Crystals of four elements: minimum direct gaps

Listed below are the minimum direct gaps of 13 crystals of four elements. The numbers come from calculations with r2SCAN as the method and VASP 6.6.1 as the code. Before these calculations, the crystal structures had been relaxed with PBEsol. No calculation enters the mean atomic mass, which follows from the composition given by each formula.

```
crystal     structure  mean atomic mass (u)  minimum direct gap (eV)
Zr2HfTiO8        Immm                  44.7                      3.0
Ba2AgClO2        R-3m                  75.0                      3.0
Zr2HfGeO8       P-4m2                  46.8                      1.5
TiWH2O6            R3                  33.0                      2.8
Ge4SnTe4Se        R3m                  99.9                      0.5
La2MgGeO6      P4/mmm                  47.1                      3.6
CsNaPb2Br6     P4/mmm                 105.0                      2.0
Al2GaBP4         P3m1                  32.3                      1.0
BaSrHf2O6        Amm2                  67.8                      3.6
BaSrGe2O6      P4/mmm                  46.6                      0.9
LaYMgO4          I4mm                  45.2                      3.4
Y2Sc4AlN7        I4mm                  34.5                      0.2
Ca2LaTaO6        I4/m                  49.6                      4.1
```

- The mean atomic mass and the minimum direct gap show no clear relation in this table.
- The minimum direct gap spans from 0.2 eV for Y2Sc4AlN7 to 4.1 eV for Ca2LaTaO6.
- Zr2HfGeO8 and La2MgGeO6 have nearly the same mean atomic mass, 46.8 u and 47.1 u, but clearly different minimum direct gap: 1.5 eV against 3.6 eV.